# Refractive index, static permittivity and mean nearest-neighbour distance in a set of crystals that contain phosphorus

This table covers refractive index, static permittivity and mean nearest-neighbour distance for 8 crystals that contain phosphorus. The numbers come from calculations. They were run in VASP 6.6.1 with LDA.

| crystal | structure | long-wavelength refractive index | static relative permittivity | mean nearest-neighbour distance (Å) |
|---|---|---|---|---|
| AlGa2P3 | P3m1 | 3.1 | 11.8 | 2.3405 |
| BP | zinc blende | 3.0 | 9.3 | 1.9479 |
| Al3As2P | Imm2 | 3.0 | 11.1 | 2.3879 |
| Al4GaP5 | Imm2 | 3.0 | 10.9 | 2.3507 |
| AlP | wurtzite | 2.9 | 10.6 | 2.3543 |
| Li3PSe4 | I-42m | 2.4 | 8.0 | 2.3215 |
| Li3PS4 | I-42m | 2.1 | 6.8 | 2.1723 |
| BPO4 | P3_121 | 1.7 | 5.7 | 1.4656 |

Among these crystals, AlGa2P3 has the highest static permittivity. BPO4 has the lowest one. There is a trend here. Where the refractive index is higher, the static permittivity is mostly higher as well.

BP and AlP break this trend. BP has the higher refractive index of the two, 3.0 against 2.9. Yet its static permittivity is lower: 9.3 against 10.6. 4 of the crystals contain aluminium. Their mean static permittivity is 11.1. For the others it is 7.5.